**Effective electron mass, effective hole mass and minimum direct gap for crystals of space group P3m1, as calculated**

The table below lists the effective electron mass, effective hole mass and minimum direct gap of 6 crystals of space group P3m1, all calculated with PBEsol+SOC in GPAW. We did not relax the structures with the same method: that step had already been done with PBEsol.

```
crystal   electron mass (mₑ)  hole mass (mₑ)  minimum direct gap (eV)
Al2InSb3                0.04            0.07                     0.39
Cd2SeS                  0.08            0.19                     0.54
Zn2SeS                  0.14            0.30                     1.34
InBN2                   0.18            0.38                     0.80
Mg2SeS                  0.22            0.63                     2.62
GaBN2                   0.38            0.70                     3.38
```

- The minimum direct gap is largest for GaBN2, at 3.38 eV, and smallest for Al2InSb3, at 0.39 eV.
- In most of the table, the minimum direct gap grows with the effective hole mass, so that a larger effective hole mass tends to come with a larger minimum direct gap.
- InBN2 and Zn2SeS go against the tendency. Although the effective hole mass of InBN2 is larger (0.38 mₑ versus 0.30 mₑ), its minimum direct gap is smaller than that of Zn2SeS (0.80 eV versus 1.34 eV).